The table lists the density, band gap, bulk modulus and maximum zone-centre phonon frequency without LO shift of 7 crystals that contain fluorine, calculated with PBEsol in GPAW.

```
crystal   structure  density (g/cm³)  band gap (eV)  bulk modulus (GPa)  max. phonon at Γ, no LO shift (cm⁻¹)
SrPbF4         R-3m             6.22            4.4                74.3                                302.17
Cs2NaF3       P-3m1             4.49            5.5                28.1                                282.58
NiF2         rutile             4.91            1.1               126.9                                493.57
NaTlGeF6      F-43m             4.83            5.1                36.0                                609.46
ZnF2         rutile             4.93            3.4               112.6                                508.66
CaCdF4         Cmmm             4.09            4.4                77.2                                444.34
BiCN2F         Cmcm             7.10            1.5                78.1                               2006.55
```

On the whole, the band gap is smaller where the bulk modulus is higher. ZnF2 and BiCN2F go against this: ZnF2 has the higher bulk modulus (112.6 GPa against 78.1 GPa), yet its band gap is larger (3.4 eV against 1.5 eV). With almost equal bulk moduli, 77.2 GPa for CaCdF4 and 78.1 GPa for BiCN2F, the two still differ clearly in band gap (4.4 eV, 1.5 eV).